### Computed density of states near the Fermi level, degree of spin polarisation near the Fermi level and net spin moment per atom of crystals of space group P4/mmm

This file holds density of states near the Fermi level, degree of spin polarisation near the Fermi level and net spin moment per atom for 13 crystals of space group P4/mmm. The values come from r2SCAN calculations run in VASP 6.6.1. The crystal structures were relaxed with PBEsol before these calculations. The mean atomic mass is given by the formula of each crystal. It is not a result of the calculations.

| crystal | DOS within 0.2 eV of the Fermi level (states/eV per atom) | mean atomic mass (u) | degree of spin polarisation (%) | net moment per atom (μB) |
|---|---|---|---|---|
| TiAl2BiO6 | 0.13 | 41 | 100.00 | 0.10 |
| Ba2TiRuO6 | 0.14 | 52 | 75.23 | 0.20 |
| Ta2MnFe | 0.58 | 118 | 58.42 | 0.22 |
| HfVCu2O4 | 0.25 | 53 | 18.18 | 0.32 |
| SrFeNO2 | 0.41 | 38 | 40.01 | 0.53 |
| ScFe2BiO6 | 0.48 | 46 | 56.59 | 0.63 |
| FeNi6Sb | 0.67 | 66 | 54.26 | 0.74 |
| MnAl2Ni3 | 0.49 | 47 | 28.69 | 0.76 |
| HfCrN2 | 0.30 | 65 | 32.57 | 0.77 |
| MnPd6Pt | 1.10 | 111 | 41.75 | 0.83 |
| Mn6PtRuC2 | 0.72 | 65 | 47.00 | 1.53 |
| MnCo7 | 0.67 | 58 | 56.51 | 1.94 |
| Fe4Co3Rh | 0.51 | 63 | 49.42 | 2.33 |

The highest density of states near the Fermi level belongs to MnPd6Pt (1.10 states/eV per atom). The lowest density of states near the Fermi level belongs to TiAl2BiO6 (0.13 states/eV per atom). In most cases, the density of states near the Fermi level is higher where the net spin moment per atom is larger. This is a tendency, not a rule.

The trend does not hold for HfCrN2 and Ta2MnFe. Net spin moment per atom: 0.77 μB for HfCrN2, 0.22 μB for Ta2MnFe. Density of states near the Fermi level: 0.30 states/eV per atom for HfCrN2, 0.58 states/eV per atom for Ta2MnFe. So HfCrN2 has the larger net spin moment per atom, but its density of states near the Fermi level is lower. Mean density of states near the Fermi level: 0.71 states/eV per atom for the 5 crystals that contain manganese, 0.36 states/eV per atom for the others.